Below are mean nearest-neighbour distance, minimum direct gap and density for 9 crystals of space group I4mm, as obtained from calculations with r2SCAN in VASP 6.6.1. Whether each of these crystals can actually be made is not established by calculations of this kind, and some are known only on paper.

```
crystal,mean nearest-neighbour distance (Å),minimum direct gap (eV),density (g/cm³)
Ba2Ca2BiSbS,3.03,0.860,4.72
Ba3HfTiO7,2.20,2.409,6.91
BaSrTiO4,2.17,2.508,5.46
Sr3HfTiO7,2.13,2.582,6.01
ZnSnO2,2.09,1.657,5.64
Ca3HfTiO7,2.07,2.559,4.89
HfTiPb2O6,2.06,3.020,9.22
LaScCdO4,2.03,2.058,5.88
HfMoO5,1.86,1.315,4.43
```

Density and minimum direct gap tend to move together here. Crystals with a higher density mostly show a larger minimum direct gap. LaScCdO4 and Ca3HfTiO7 do not follow this tendency. LaScCdO4 has the higher density (5.88 g/cm³ against 4.89 g/cm³), but its minimum direct gap is smaller (2.058 eV against 2.559 eV). Along the series Ca3HfTiO7 2.559 eV, Sr3HfTiO7 2.582 eV, Ba3HfTiO7 2.409 eV, where one element moves down its group, the minimum direct gap does not change in one direction throughout.